## Results for crystals of space group C2/m: density, maximum zone-centre phonon frequency without LO shift and formation energy

For this part of the work we calculated the density, maximum zone-centre phonon frequency without LO shift and formation energy of 14 crystals of space group C2/m, using MACE-MPA-0 as implemented in MACE 0.3.16, and the results are collected in the table below.

| crystal | density (g/cm³) | max. phonon at Γ, no LO shift (cm⁻¹) | formation energy (eV/atom) |
|---|---|---|---|
| ZnPb4Te5 | 7.68 | 126.0 | -0.36 |
| Mg2Ag5 | 7.67 | 219.6 | -0.18 |
| Al6CuRu2 | 5.69 | 402.5 | -0.47 |
| ZnTl2SnS4 | 6.18 | 278.1 | -0.44 |
| Ta2Nb3As5 | 9.07 | 236.7 | -0.29 |
| HfZnTl2S4 | 6.77 | 301.6 | -0.88 |
| Al2CuB6 | 4.05 | 621.6 | 0.05 |
| Ba2YTaO6 | 6.83 | 770.0 | -3.32 |
| Na3Y2ScO6 | 3.95 | 484.0 | -2.93 |
| LaTaSn2O6 | 6.82 | 739.2 | -2.46 |
| NaLaSn2O6 | 4.59 | 694.8 | -2.17 |
| Hf2Ge3O10 | 7.36 | 756.3 | -2.24 |
| NbW2Mo3 | 12.78 | 251.5 | -0.06 |
| TaCu | 13.24 | 235.8 | 0.24 |

The maximum zone-centre phonon frequency without LO shift ranges from 126.0 cm⁻¹ for ZnPb4Te5 up to 770.0 cm⁻¹ for Ba2YTaO6. As the formation energy becomes higher, the maximum zone-centre phonon frequency without LO shift generally becomes lower, though a few crystals may depart from this pattern.

This tendency does not hold everywhere. Al2CuB6 has a higher formation energy than ZnPb4Te5 (0.05 eV/atom against -0.36 eV/atom), yet its maximum zone-centre phonon frequency without LO shift of 621.6 cm⁻¹ is higher than the 126.0 cm⁻¹ of ZnPb4Te5. On average, the maximum zone-centre phonon frequency without LO shift is 688.9 cm⁻¹ among the 5 crystals that contain oxygen, compared with 297.0 cm⁻¹ among the rest of the table.